# Crystals that contain tellurium with their calculated mean nearest-neighbour distance and maximum zone-centre phonon frequency without LO shift

This table gives calculated mean nearest-neighbour distance and maximum zone-centre phonon frequency without LO shift for 15 crystals that contain tellurium. The method is SevenNet-0, and the calculations were done in SevenNet 0.13.0.

\begin{tabular}{lrrr}
\hline
crystal & structure & mean nearest-neighbour distance (Å) & max. phonon at Γ, no LO shift (cm⁻¹) \\
\hline
Zr6TiTe2 & P-62m & 2.899 & 163.8 \\
Ge4Te2SeS & C2/m & 2.838 & 163.4 \\
Cd2Pb8Te5S5 & Cm & 2.911 & 207.3 \\
Sn2TeO5 & C2/c & 2.036 & 592.4 \\
Ge2SnTe3 & I4/mmm & 3.005 & 101.7 \\
Hg4Te2SeS & Pm & 2.691 & 222.3 \\
SrLaCuTeO6 & F-43m & 2.160 & 542.3 \\
MgZnTe2 & P-4m2 & 2.720 & 262.2 \\
Rb2TeBrF6 & Fm-3m & 2.426 & 416.6 \\
K5NaTe3 & P-62m & 3.308 & 189.9 \\
Cd2PbTe2Se & Cm & 2.817 & 158.0 \\
Zn2HgTe2Se & P3m1 & 2.653 & 173.9 \\
CdPb3Te2S2 & Cmm2 & 2.904 & 202.7 \\
Ge4TeSeS2 & Pmmm & 2.805 & 179.8 \\
Ba3Zr2Te7 & I4/mmm & 3.026 & 158.8 \\
\hline
\end{tabular}

The mean nearest-neighbour distance mostly runs against the maximum zone-centre phonon frequency without LO shift. A higher maximum zone-centre phonon frequency without LO shift usually comes with a smaller mean nearest-neighbour distance. K5NaTe3 and Cd2PbTe2Se go against this. Although K5NaTe3 has the higher maximum zone-centre phonon frequency without LO shift of the two (189.9 cm⁻¹ and 158.0 cm⁻¹), its mean nearest-neighbour distance of 3.308 Å is larger than the 2.817 Å of Cd2PbTe2Se. Sn2TeO5 has the highest maximum zone-centre phonon frequency without LO shift in the table, 592.4 cm⁻¹. The lowest maximum zone-centre phonon frequency without LO shift belongs to Ge2SnTe3, at 101.7 cm⁻¹.